A computational survey of band gaps in crystals that contain indium

Using GPAW at the HSE06@PBE level, we have calculated the band gaps of 8 crystals that contain indium. The results are collected in the table below. The crystal structures had previously been relaxed with r2SCAN. Unlike the other columns, the mean atomic mass is determined by the formula and not by calculation.

| crystal | band gap (eV) | mean atomic mass (u) |
|---|---|---|
| Al3In2BN6 (Cm) | 2.7 | 34 |
| AlGaIn2N4 (Pm) | 1.7 | 48 |
| Al2Ga3InAs6 (Cm) | 1.2 | 69 |
| InAgS2 (I-42d) | 1.4 | 72 |
| Al4In2Sb3As3 (Cm) | 0.9 | 77 |
| AlInSbAs (Pmm2) | 0.7 | 85 |
| InAlSb2 (I-42d) | 1.1 | 96 |
| AgInTe2 (I-42d) | 0.9 | 119 |

Al3In2BN6 shows the largest band gap of the set (2.7 eV). At the other end lies AlInSbAs, with 0.7 eV. In broad terms, the band gap tends to be smaller where the mean atomic mass is higher. Comparing InAlSb2 with Al4In2Sb3As3 illustrates a departure from the trend. With a mean atomic mass of 96 u against 77 u, InAlSb2 might be expected to follow the pattern, yet its band gap of 1.1 eV is larger than the 0.9 eV found for Al4In2Sb3As3. The 3 crystals that contain antimony have a mean band gap of 0.9 eV, compared with 1.6 eV for the remainder.